Calculations with PBEsol in Quantum ESPRESSO gave the minimum optical phonon frequency, density of states near the Fermi level, Young's modulus and transverse speed of sound of 7 crystals of space group Cmmm that contain tungsten, which the table reports.

```
crystal  min. optical phonon at Γ (cm⁻¹)  DOS within 0.2 eV of the Fermi level (states/eV per atom)  Young's modulus (GPa)  transverse speed of sound (km/s)
WMo                               144.44                                                      0.539                 367.09                               3.1
RuWO4                             129.32                                                      0.465                 302.87                               3.6
NbWMo2                             97.70                                                      0.449                 304.96                               3.1
TaW3                               95.71                                                      0.373                 341.36                               2.6
NbAl6W                             74.37                                                      0.367                 239.20                               4.0
TaAl6W                             68.88                                                      0.356                 241.69                               3.7
TiAl6W                            146.03                                                      0.237                 252.67                               4.4
```

- WMo shows the highest Young's modulus in the table, 367.09 GPa. The lowest Young's modulus, 239.20 GPa, belongs to NbAl6W.
- Across the table, the Young's modulus mostly decreases as the transverse speed of sound increases.
- Compared with TaW3, WMo has a higher transverse speed of sound (3.1 km/s against 2.6 km/s) but a Young's modulus that is higher (367.09 GPa against 341.36 GPa). This pair runs against the tendency.
- A mean Young's modulus of 244.52 GPa is found for the 3 crystals that contain aluminium, compared with 329.07 GPa for the rest.